Calculations with PBE in VASP supply the defect formation energy, maximum shift of a host atom and outward shift of the neighbours of the 18 oxygen vacancies gathered in the following table.

```
crystal,crystal structure,defect,defect formation energy (eV),max. shift of a host atom (Å),mean outward shift of neighbours (Å)
BaZrO3,cubic perovskite,"O vacancy, cell of 39 atoms",6.505,0.03,0.01
MgO,wurtzite,"O vacancy, +2.25% biaxial strain in the (0001) plane, cell of 35 atoms",6.152,0.10,0.01
CaLaAlO4,I4mm,"O vacancy (next to 2 Al), cell of 34 atoms",6.139,0.07,-0.04
ZrHf3O8,P-42m,"O vacancy (next to 2 Hf), cell of 23 atoms",6.125,0.10,-0.06
Ti3NbO8,Pmm2,"O vacancy (site 2 of 6), cell of 23 atoms",5.966,0.25,-0.12
La2O3,P6/mmm,"O vacancy, cell of 29 atoms",5.823,0.10,0.10
BaSrTi2O6,Amm2,"O vacancy (site 2 of 4), cell of 29 atoms",5.362,0.14,0.12
BaCaTi2O6,Amm2,"O vacancy (3-fold site), cell of 29 atoms",4.998,0.26,0.03
Mg6CdFeO8,P4/mmm,"O vacancy (next to 1 Cd, 1 Fe and 4 Mg), cell of 31 atoms",4.482,0.71,-0.08
BeCo2O3,Imm2,"O vacancy (next to 1 Be), cell of 29 atoms",3.811,0.34,0.33
Si3SnO8,Cmmm,"O vacancy (next to 1 O, 2 Si and 1 Sn), cell of 23 atoms",3.528,0.80,-0.22
MgZn4Cd3O8,P3m1,"O vacancy (site 5 of 8), cell of 47 atoms",3.246,0.50,-0.12
PbSb2O6,P-31m,"O vacancy, cell of 26 atoms",3.242,0.26,-0.04
CaCu2O3,Pmmn,"O vacancy (4-fold site), cell of 23 atoms",2.654,0.30,-0.10
Ba2TiPbO6,Fm-3m,"O vacancy, cell of 29 atoms",2.106,0.46,-0.15
LiAlAs2O7,C2,"O vacancy (next to 1 Al, 1 As and 1 Li), cell of 32 atoms",2.096,0.72,0.15
BaAl5O9,P6_3/mmc,"O vacancy (site 3 of 3), cell of 29 atoms",1.105,0.24,0.20
SiO2,Ima2,"O vacancy (site 3 of 3), cell of 35 atoms",1.016,0.35,-0.35
```

Where the maximum shift of a host atom is larger, the defect formation energy is usually lower. Against this tendency, the O vacancy in Mg6CdFeO8 has a larger maximum shift of a host atom than the O vacancy in BaAl5O9 (0.71 Å against 0.24 Å) but a higher defect formation energy (4.482 eV against 1.105 eV).

Defect energies refer to neutral defects, with atoms exchanged with the pure elements.